## A survey of density of states near the Fermi level and work function in films that contain sodium

Using VASP with PBEsol, the density of states near the Fermi level and work function were calculated for 14 films that contain sodium, and the results are gathered in the table.

```
crystal           crystal structure                     film  DOS within 0.2 eV of the Fermi level (states/eV per atom)  work function (eV)
NaZnSb(100)                       –  11 Å, Na at the surface                                                      0.080                3.55
NaMnP(100)                   P4/nmm                    9.3 Å                                                      0.528                3.23
BaNa2Zn6Sn6(100)                  –   7 Å, Na at the surface                                                      0.415                4.24
Na3Sn(100)                        –  10 Å, Na at the surface                                                      0.592                2.96
Na2AlSi2Sn(100)                   –   8 Å, Sn at the surface                                                      0.158                3.64
NaBi(110)                    P4/mmm                    9.6 Å                                                      0.430                3.15
NaLiTi2O4(010)                 C2/m                    7.3 Å                                                      0.302                2.14
NaMnSb(100)                  P4/nmm                    8.7 Å                                                      0.735                3.38
Na2MnN2(11-20)                P-3m1                    8.9 Å                                                      0.241                2.05
NaCu4S4(11-20)                P-3m1                    5.6 Å                                                      0.324                4.67
Na2LaSn(100)                      –  10 Å, La at the surface                                                      0.946                2.88
NaMoF6(001)                   Fm-3m                   12.5 Å                                                      0.923                5.44
NaScCdHg(110)                  P4mm                    7.4 Å                                                      0.996                3.33
Na3N2O4(010)                      –    8 Å, N at the surface                                                      1.037                4.16
```

Within this table, the work function and the density of states near the Fermi level show no clear relation to each other. The largest work function in the table belongs to NaMoF6(001) (5.44 eV), and the smallest to Na2MnN2(11-20) (2.05 eV). Compare BaNa2Zn6Sn6(100) (work function 4.24 eV, density of states near the Fermi level 0.415 states/eV per atom) with Na3N2O4(010) (work function 4.16 eV, density of states near the Fermi level 1.037 states/eV per atom): nearly equal in work function, yet clearly apart in density of states near the Fermi level.